### Point defects in crystals that contain aluminium: outward shift of the neighbours and maximum shift of a host atom

Here we have 12 point defects in crystals that contain aluminium. For each one, the outward shift of the neighbours and maximum shift of a host atom were calculated with r2SCAN in GPAW 26.7.0.

| crystal | crystal structure | defect | mean outward shift of neighbours (Å) | max. shift of a host atom (Å) |
|---|---|---|---|---|
| AlIn2As3 | P3m1 | As vacancy (next to 1 Al and 3 In), cell of 23 atoms | -0.19 | 0.325 |
| Al3SbAsP | P3m1 | Sb vacancy, cell of 23 atoms | -0.22 | 0.437 |
| Nb3Al | Pm-3n | Nb vacancy, cell of 31 atoms | 0.02 | 0.170 |
| Al3Ga3SbAs5 | Cm | As vacancy (site 2 of 5), cell of 23 atoms | -0.08 | 0.560 |
| MnAl2O4 | spinel | Al-on-Mn antisite, cell of 28 atoms | -0.18 | 0.183 |
| AlGa2Sb3 | Pm | Al vacancy (site 2 of 2), cell of 23 atoms | -0.19 | 0.249 |
| CaAl2 | cubic Laves | Al-on-Ca antisite, cell of 24 atoms | -0.02 | 0.111 |
| AlGaCu | half-Heusler | Ga vacancy, cell of 23 atoms | 0.02 | 0.020 |
| Ta3Al5 | P4/mmm | Ta vacancy (site 1 of 3), cell of 31 atoms | -0.02 | 0.074 |
| Al2GaAs3 | P3m1 | As vacancy (next to 4 Al), cell of 23 atoms | -0.18 | 0.419 |
| AlBN2 | R3m | N vacancy (site 1 of 4), cell of 31 atoms | -0.03 | 0.078 |
| Al2Ru | I4/mmm | Ru vacancy, cell of 26 atoms | -0.03 | 0.073 |

In the table, the As vacancy in Al3Ga3SbAs5 has the largest maximum shift of a host atom. That value is 0.560 Å. At the other end sits the Ga vacancy in AlGaCu, with 0.020 Å. Now compare the outward shift of the neighbours with the maximum shift of a host atom. Crystals whose outward shift of the neighbours is larger mostly have a smaller maximum shift of a host atom. This is a tendency, not a strict rule. Compare the Nb vacancy in Nb3Al with the Ru vacancy in Al2Ru. The outward shift of the neighbours is 0.02 Å for the Nb vacancy in Nb3Al and -0.03 Å for the Ru vacancy in Al2Ru. The maximum shift of a host atom is 0.170 Å for the Nb vacancy in Nb3Al and 0.073 Å for the Ru vacancy in Al2Ru. So here the trend breaks, since the maximum shift of a host atom of the Nb vacancy in Nb3Al is larger. One more exception involves the As vacancy in Al3Ga3SbAs5 and the Al vacancy in AlGa2Sb3. On outward shift of the neighbours, the As vacancy in Al3Ga3SbAs5 is ahead with the larger value: -0.08 Å against -0.19 Å. On maximum shift of a host atom, though, the As vacancy in Al3Ga3SbAs5 comes out larger: 0.560 Å against 0.249 Å.